Table of density and volume per atom for crystals of space group R3 that contain nitrogen

Values of density and volume per atom are given for 8 crystals of space group R3 that contain nitrogen. They were obtained from SevenNet-0 calculations run in SevenNet. The mean atomic mass is not a calculated result. It follows from the chemical formula.

\begin{tabular}{lrrr}
\hline
crystal & mean atomic mass (u) & density (g/cm³) & volume per atom (Å³) \\
\hline
Cd2Ge2I3N3 & 79.3 & 5.037 & 26.134 \\
Cd2Ge2Br3N3 & 65.2 & 5.697 & 18.999 \\
Hf3Si3N8 & 52.3 & 7.248 & 11.975 \\
Cd2Ge2N3Cl3 & 51.8 & 4.957 & 17.368 \\
Ga2InN3 & 49.4 & 6.257 & 13.105 \\
Mg2Ge2N3Cl3 & 34.2 & 3.669 & 15.490 \\
Zr3Si3N8 & 33.6 & 4.523 & 12.325 \\
Si3Ge3N8 & 29.6 & 4.629 & 10.612 \\
\hline
\end{tabular}

Crystals with a larger volume per atom tend to have a higher mean atomic mass. A deviation: Mg2Ge2N3Cl3 has volume per atom 15.490 Å³ and mean atomic mass 34.2 u, while Hf3Si3N8 has volume per atom 11.975 Å³ and mean atomic mass 52.3 u. Although the volume per atom of Mg2Ge2N3Cl3 is larger, its mean atomic mass is lower. Crystals that contain cadmium (3 in the table) average 20.834 Å³ in volume per atom, against 12.701 Å³ for the others. Cd2Ge2I3N3 has the largest volume per atom in the table, 26.134 Å³. The smallest is that of Si3Ge3N8, 10.612 Å³.